The table below lists the calculated defect formation energy and maximum atomic spin moment of 9 indium vacancies, obtained with PBE in Quantum ESPRESSO 7.5.

```json
[
  {"crystal": "Sc2InN3", "crystal structure": "C2/m", "defect": "In vacancy, cell of 23 atoms", "defect formation energy (eV)": 4.6, "max. spin moment of an atom (μB)": 0.21},
  {"crystal": "GaInN2", "crystal structure": "P3m1", "defect": "In vacancy, −1% biaxial strain in the (0001) plane, cell of 35 atoms", "defect formation energy (eV)": 5.5, "max. spin moment of an atom (μB)": 0.54},
  {"crystal": "Al3InP4", "crystal structure": "Amm2", "defect": "In vacancy, cell of 31 atoms", "defect formation energy (eV)": 3.1, "max. spin moment of an atom (μB)": 0.16},
  {"crystal": "AlGaIn3N5", "crystal structure": "R3m", "defect": "In vacancy (site 2 of 3), cell of 29 atoms", "defect formation energy (eV)": 5.6, "max. spin moment of an atom (μB)": 0.55},
  {"crystal": "Al2GaInN4", "crystal structure": "I-4", "defect": "In vacancy, cell of 31 atoms", "defect formation energy (eV)": 5.2, "max. spin moment of an atom (μB)": 0.17},
  {"crystal": "AlGaInN3", "crystal structure": "P3m1", "defect": "In vacancy (site 2 of 2), cell of 35 atoms", "defect formation energy (eV)": 5.4, "max. spin moment of an atom (μB)": 0.53},
  {"crystal": "GaIn3N4", "crystal structure": "P-43m", "defect": "In vacancy, cell of 31 atoms", "defect formation energy (eV)": 5.6, "max. spin moment of an atom (μB)": 0.48},
  {"crystal": "Ga3InN4", "crystal structure": "Amm2", "defect": "In vacancy, −0.5% biaxial strain in the (010) plane, cell of 31 atoms", "defect formation energy (eV)": 5.3, "max. spin moment of an atom (μB)": 0.51},
  {"crystal": "InPS4", "crystal structure": "I-4", "defect": "In vacancy, cell of 29 atoms", "defect formation energy (eV)": 3.9, "max. spin moment of an atom (μB)": 0.17}
]
```

If the rows are compared pairwise, the one with the higher defect formation energy usually also has the larger maximum atomic spin moment. Compare the In vacancy in GaIn3N4 with the In vacancy in AlGaInN3. With 5.6 eV against 5.4 eV, the In vacancy in GaIn3N4 has the higher defect formation energy, and still its maximum atomic spin moment is smaller: 0.48 μB against 0.53 μB. The 6 crystals that contain gallium have a mean defect formation energy of 5.4 eV. The others average 3.9 eV.

All defects here are neutral. Their energies refer to atoms exchanged with the pure elements.